Films with (010) faces: electron affinity, ionisation energy and band gap

Calculations with r2SCAN+D4 in VASP gave electron affinity, ionisation energy and band gap for 6 films with (010) faces, as tabulated below. All structures had been relaxed with PBEsol before these calculations.

| crystal | crystal structure | film | electron affinity (eV) | ionisation energy (eV) | band gap (eV) |
|---|---|---|---|---|---|
| Sr2CN2Cl2(010) | C2/m | 4.2 Å | 1.61 | 5.401 | 3.8 |
| CdBiBrO2(010) | P2_1/m | 8.4 Å | 3.23 | 6.555 | 3.3 |
| Zn3Hg2SeS4(010) | Imm2 | 4.0 Å | 3.62 | 5.460 | 1.8 |
| Al2GaInN4(010) | Cm | 8.1 Å | 3.82 | 5.662 | 1.8 |
| BiSb3Te4Se2(010) | Cm | 8.4 Å | 4.10 | 5.019 | 0.9 |
| Ag2Te(010) | P2_1/c | 8.8 Å | 4.72 | 4.877 | 0.2 |

At the top of the band gap range is Sr2CN2Cl2(010) with 3.8 eV. At the bottom is Ag2Te(010) with 0.2 eV. In most pairs of crystals, the one with the larger electron affinity has the smaller band gap.